Using Quantum ESPRESSO, I obtained the density, volume per atom and band gap of 8 crystals of space group P-6m2 at the PBE+D3 level. These calculated values are listed in the table. Unlike the other columns, the mean atomic mass is not a result of the calculations but is fixed by the formula.

```
crystal    density (g/cm³)  mean atomic mass (u)  volume per atom (Å³)  band gap (eV)
GaBSbN                 4.9                 54.08                 18.27          0.000
AlBSbN                 4.2                 43.39                 17.15          0.000
K2ZnPbAs2              4.4                 83.44                 31.60          0.000
InBSbN                 5.4                 65.35                 20.16          0.000
GaBPN                  3.3                 31.38                 15.63          0.820
RbZnCO3F               4.0                 32.84                 13.80          0.901
KZnCO3F                3.4                 26.21                 12.89          1.265
NaZnCO3F               3.4                 23.91                 11.62          1.900
```

I find the highest density for InBSbN (5.4 g/cm³) and the lowest density for GaBPN (3.3 g/cm³). The mean atomic mass and the density broadly go together in this table. A higher mean atomic mass usually comes with a higher density.

The trend breaks down for GaBPN relative to NaZnCO3F. Its mean atomic mass is higher, at 31.38 u against 23.91 u, but its density is lower, at 3.3 g/cm³ against 3.4 g/cm³. Density follows directly from two quantities, the mean atomic mass and the volume per atom. Taking their ratio in u/Å³ and multiplying by 1.6605 converts it to g/cm³. Splitting the table, the 3 crystals that contain antimony average 4.8 g/cm³ in density, while the others average 3.7 g/cm³.

The band gaps reported here were obtained with PBE+D3, which usually underestimates band gaps compared with experiment. Whether all of these crystals can be prepared is not addressed by calculations of this type, and several of them have so far been proposed only on paper.